Crystals that contain gallium: Young's modulus, elastic constant C12 and band gap

Here we have 10 crystals that contain gallium, and the table gives their Young's modulus, elastic constant C12 and band gap as we calculate them with PBEsol in VASP.

| crystal | Young's modulus (GPa) | C12 (GPa) | band gap (eV) |
|---|---|---|---|
| GaB5As3P3 (P3m1) | 220 | 70.40 | 0.00 |
| Ga3In2As4P (R3m) | 90 | 40.97 | 0.00 |
| AlGa2P2N (P3m1) | 123 | 66.46 | 0.00 |
| GaIn2Bi3 (I-4m2) | 40 | 21.63 | 0.00 |
| CrGaCo2 (Heusler) | 224 | 205.74 | 0.00 |
| GaAgHg2Te4 (I-4) | 42 | 38.79 | 0.00 |
| AlGaIn3As5 (R3m) | 78 | 40.07 | 0.00 |
| GaInSbP (P4mm) | 37 | 44.82 | 0.00 |
| AlGaBAs3 (P3m1) | 125 | 44.45 | 0.24 |
| LiGaO2 (P4/mmm) | 301 | 68.61 | 1.04 |

Of all these crystals, GaInSbP shows the lowest Young's modulus at 37 GPa, while LiGaO2 reaches 301 GPa, the highest Young's modulus here. The table shows a clear tendency. Crystals whose elastic constant C12 is higher mostly have a Young's modulus that is higher too.

One exception shows up with GaInSbP and AlGaIn3As5: GaInSbP has the higher elastic constant C12 (44.82 GPa against 40.07 GPa), and still its Young's modulus is lower, 37 GPa against 78 GPa. The 4 crystals that contain indium have a mean Young's modulus of 61 GPa, and the others have one of 172 GPa. Band gaps from PBEsol usually come out smaller than measured ones.